For 17 crystals that contain sulfur, the transverse speed of sound, elastic constant C13 and elastic constant C11 given here come from PET-OMat-S+D3(BJ) calculations run in UPET.

```
crystal          transverse speed of sound (km/s)  C13 (GPa)  C11 (GPa)
Ga4SeC2S (I-4)                              3.502      74.58        164
AlInS3 (R3c)                                2.864      57.23        148
AlGaIn2S6 (R3)                              2.504      49.86        139
Zn3BeSeS3 (R3m)                             2.976      44.32        135
Zn3CdSeS3 (R3m)                             2.393      41.78        111
Zn2TeS (P3m1)                               2.103      33.64         93
Ga5CuS8 (P-42m)                             2.910      33.32         81
Mg2SeS (P-4m2)                              2.408      47.39         81
Cd4TeS3 (P-4m2)                             1.637      47.40         80
Cd2TeS (P-4m2)                              1.570      41.28         74
Cu3SbS3 (R3c)                               1.799      42.15         68
Cd3TeSeS (P3m1)                             1.581      35.72         66
Cd2SeS (I-42d)                              1.714      48.36         65
Cd2TeS (P3m1)                               1.481      34.61         65
YPS4 (I-4)                                  2.324      19.54         63
Na3SbS3 (R3c)                               2.372      19.05         61
Cd2TeS (I-42d)                              1.551      42.24         57
```

Where the transverse speed of sound is higher, the elastic constant C11 is mostly higher too. Compare Na3SbS3 with Cd2TeS (P-4m2): the transverse speed of sound is 2.372 km/s against 1.570 km/s, while the elastic constant C11 is 61 GPa against 74 GPa, so the elastic constant C11 of Na3SbS3 is lower despite its higher transverse speed of sound. A close transverse speed of sound, 2.393 km/s against 2.372 km/s, does not give Zn3CdSeS3 and Na3SbS3 a close elastic constant C11, which is 111 GPa against 61 GPa. The transverse speeds of sound span 1.481 km/s (Cd2TeS (P3m1)) to 3.502 km/s (Ga4SeC2S).